The table covers 12 crystals that contain aluminium. Its columns give the minimum direct gaps, as calculated with PBE+D3 in SIESTA 5.4.2. The calculations used structures relaxed beforehand with PBEsol. The mean atomic mass was not computed in the calculations. It is derived from the formula.

| crystal | structure | mean atomic mass (u) | minimum direct gap (eV) |
|---|---|---|---|
| Al2Ga2InP5 | Imm2 | 46.31 | 1.444 |
| AlGaIn2N4 | I-4 | 47.80 | 1.150 |
| AlN | wurtzite | 20.49 | 4.351 |
| Al8AsP7 | Cm | 31.72 | 0.662 |
| AlGaInN3 | P2_1 | 42.26 | 1.862 |
| AlGaIn2As4 | I-4 | 78.25 | 0.581 |
| AlGa2P3 | Cc | 43.23 | 1.985 |
| Al5C3N | P6_3/mmc | 20.55 | 2.099 |
| GaAl3N4 | P-43m | 25.84 | 3.427 |
| AlGaIn2P4 | I-4 | 56.28 | 1.702 |
| Al5In3N8 | P3m1 | 36.96 | 0.561 |
| AlGaIn2Sb4 | I-4 | 101.67 | 0.347 |

Most crystals with a larger minimum direct gap show a lower mean atomic mass. Compare AlGaIn2P4 and Al5In3N8. The minimum direct gap is 1.702 eV for AlGaIn2P4 and 0.561 eV for Al5In3N8. The mean atomic mass is 56.28 u for AlGaIn2P4 and 36.96 u for Al5In3N8. So AlGaIn2P4 has the larger minimum direct gap but the higher mean atomic mass. Only one element changes in the series AlGaIn2N4 1.150 eV, AlGaIn2P4 1.702 eV, AlGaIn2As4 0.581 eV, AlGaIn2Sb4 0.347 eV. The minimum direct gap shows no steady trend down the group. Among these crystals, the minimum direct gap is largest for AlN and smallest for AlGaIn2Sb4. The values are 4.351 eV and 0.347 eV.

Whether all of these crystals can be made is not shown by such calculations. Some of them exist only on paper.